Calculations with MACE-MPA-0 in MACE provide the elastic constant C11 and estimated Vickers hardness of the 12 crystals that contain germanium gathered in the table below.

| crystal | C11 (GPa) | estimated Vickers hardness (GPa) |
|---|---|---|
| SiGe3Sn2 (P3m1) | 92 | 3.4 |
| Ge5Sn3 (P-43m) | 72 | 3.3 |
| SiGe (R-3m) | 149 | 7.1 |
| SiGe (zinc blende) | 115 | 6.5 |
| Ge2SnC (R3m) | 141 | 5.0 |
| Si3Ge5C2 (R3m) | 128 | 5.1 |
| Ge3Sn2C (P3m1) | 89 | 3.5 |
| Ge11Sn (P3m1) | 123 | 5.5 |
| GeSn2C (P-4m2) | 114 | 4.0 |
| Si5GeSnC5 (P3m1) | 238 | 11.3 |
| Si2Ge2SnC (P3m1) | 138 | 5.2 |
| GeSn4C3 (P-43m) | 135 | 5.8 |

Among these crystals the estimated Vickers hardness is highest for Si5GeSnC5, at 11.3 GPa, and lowest for Ge5Sn3, at 3.3 GPa. A tendency can be seen between the two properties, in that a higher elastic constant C11 usually comes with a higher estimated Vickers hardness.

A departure from this tendency is seen for Ge2SnC and SiGe (zinc blende). Of the two, Ge2SnC has the higher elastic constant C11, 141 GPa compared with 115 GPa, whereas its estimated Vickers hardness, 5.0 GPa, is lower than the 6.5 GPa of SiGe (zinc blende). Averaged over the 6 crystals that contain silicon, the estimated Vickers hardness comes to 6.4 GPa, compared with 4.5 GPa for the remainder.